Below are outward shift of the neighbours and maximum shift of a host atom of 7 point defects in crystals that contain germanium. All values come from Tersoff calculations in LAMMPS.

| crystal | crystal structure | defect | mean outward shift of neighbours (Å) | max. shift of a host atom (Å) |
|---|---|---|---|---|
| Si7Ge | R3 | Si-on-Ge antisite, cell of 32 atoms | -0.043 | 0.05 |
| SiGe | zinc blende | Si-on-Ge antisite, cell of 54 atoms | -0.033 | 0.03 |
| Si5Ge2 | R-3m | Ge-on-Si antisite (site 2 of 5), cell of 42 atoms | 0.033 | 0.04 |
| Si13Ge | Cm | Ge-on-Si antisite (site 1 of 13), cell of 42 atoms | 0.034 | 0.04 |
| Si3Ge5 | Cm | Si vacancy (site 1 of 6), cell of 31 atoms | 0.111 | 0.13 |
| Si2Ge | C2/m | Ge vacancy (next to 3 Ge and 1 Si), cell of 71 atoms | 0.111 | 0.23 |
| Si13Ge3 | Cm | Si vacancy (site 2 of 13), cell of 31 atoms | 0.174 | 0.20 |

The maximum shift of a host atom and the outward shift of the neighbours largely follow each other: a larger maximum shift of a host atom usually comes with a larger outward shift of the neighbours. The trend does not hold for the Si-on-Ge antisite in Si7Ge and the Ge-on-Si antisite in Si5Ge2. With 0.05 Å against 0.04 Å, the maximum shift of a host atom of the Si-on-Ge antisite in Si7Ge is larger, while its outward shift of the neighbours, -0.043 Å against 0.033 Å, is smaller.